Density of states near the Fermi level and Fermi velocity of crystals of three elements, computed values

The density of states near the Fermi level and Fermi velocity of the 9 crystals of three elements in the following table are calculated values, obtained with PBE as implemented in Quantum ESPRESSO 7.5. Each structure entered these calculations after a prior relaxation with PBEsol. The column of mean atomic masses is taken from the formulas and does not come from the calculations.

| crystal | mean atomic mass (u) | DOS within 0.2 eV of the Fermi level (states/eV per atom) | mean Fermi velocity (×10⁵ m/s) |
|---|---|---|---|
| NiReAs (half-Heusler) | 107 | 1.295 | 1.873 |
| Ni2NCl (P3m1) | 42 | 0.769 | 2.528 |
| FePdPt2 (Pmmm) | 138 | 0.883 | 3.830 |
| B2SbN (R3m) | 39 | 0.206 | 4.651 |
| AlFeCo2 (Heusler) | 50 | 0.239 | 6.750 |
| HgCdTe2 (P4/mmm) | 142 | 0.451 | 7.133 |
| Nb2CN (P4/mmm) | 53 | 0.416 | 8.316 |
| Li2CdAg (F-43m) | 59 | 0.362 | 9.334 |
| ZnCuPt2 (Heusler) | 130 | 0.167 | 9.969 |

In general, a higher density of states near the Fermi level goes along with a lower Fermi velocity in this set. Nb2CN and B2SbN go against this: Nb2CN has the higher density of states near the Fermi level of the two (0.416 states/eV per atom against 0.206 states/eV per atom), yet its Fermi velocity is higher (8.316 ×10⁵ m/s against 4.651 ×10⁵ m/s). The Fermi velocity is highest for ZnCuPt2, at 9.969 ×10⁵ m/s, and lowest for NiReAs, at 1.873 ×10⁵ m/s.